Mean nearest-neighbour distance, density and formation energy computed for a set of crystals that contain rhodium

This table holds the mean nearest-neighbour distance, density and formation energy for 9 crystals that contain rhodium. None of it is measured: the numbers were computed with PET-OMat-S, using UPET. No calculation is needed for the mean atomic mass: it follows from the chemical formula.

```json
[
  {"crystal": "NiCuRh", "structure": "P3m1", "mean nearest-neighbour distance (Å)": 2.537, "density (g/cm³)": 9.992, "formation energy (eV/atom)": 0.070, "mean atomic mass (u)": 75.0},
  {"crystal": "NiPd2Rh", "structure": "Pmm2", "mean nearest-neighbour distance (Å)": 2.632, "density (g/cm³)": 11.091, "formation energy (eV/atom)": 0.059, "mean atomic mass (u)": 93.6},
  {"crystal": "RhRu", "structure": "WC type", "mean nearest-neighbour distance (Å)": 2.672, "density (g/cm³)": 12.184, "formation energy (eV/atom)": 0.032, "mean atomic mass (u)": 102.0},
  {"crystal": "Rh3Ru7", "structure": "P3m1", "mean nearest-neighbour distance (Å)": 2.642, "density (g/cm³)": 12.179, "formation energy (eV/atom)": -0.007, "mean atomic mass (u)": 101.6},
  {"crystal": "RhBi", "structure": "NiAs type", "mean nearest-neighbour distance (Å)": 2.801, "density (g/cm³)": 12.005, "formation energy (eV/atom)": -0.143, "mean atomic mass (u)": 155.9},
  {"crystal": "Al2Cu5Rh", "structure": "R-3m", "mean nearest-neighbour distance (Å)": 2.490, "density (g/cm³)": 7.747, "formation energy (eV/atom)": -0.234, "mean atomic mass (u)": 59.3},
  {"crystal": "Al3Rh", "structure": "Cu3Au type", "mean nearest-neighbour distance (Å)": 2.738, "density (g/cm³)": 5.259, "formation energy (eV/atom)": -0.504, "mean atomic mass (u)": 46.0},
  {"crystal": "Al8Ni5Cu2Rh", "structure": "Cmmm", "mean nearest-neighbour distance (Å)": 2.517, "density (g/cm³)": 6.133, "formation energy (eV/atom)": -0.593, "mean atomic mass (u)": 46.2},
  {"crystal": "LaSmPt2Rh2", "structure": "Imm2", "mean nearest-neighbour distance (Å)": 2.882, "density (g/cm³)": 12.721, "formation energy (eV/atom)": -0.899, "mean atomic mass (u)": 147.5}
]
```

Crystals with a higher mean atomic mass tend to have a higher density as well, though this is a tendency and not a strict rule. Take RhBi (mean atomic mass 155.9 u, density 12.005 g/cm³) and RhRu (mean atomic mass 102.0 u, density 12.184 g/cm³). The first has the higher mean atomic mass, but its density is lower, which goes against the trend.

Mean atomic mass divided by volume per atom gives the density. If the mass is in u and the volume in Å³, multiply by 1.6605 to convert to g/cm³. Averaged over the 3 crystals that contain aluminium, the density is 6.380 g/cm³, compared with 11.695 g/cm³ for the remaining ones.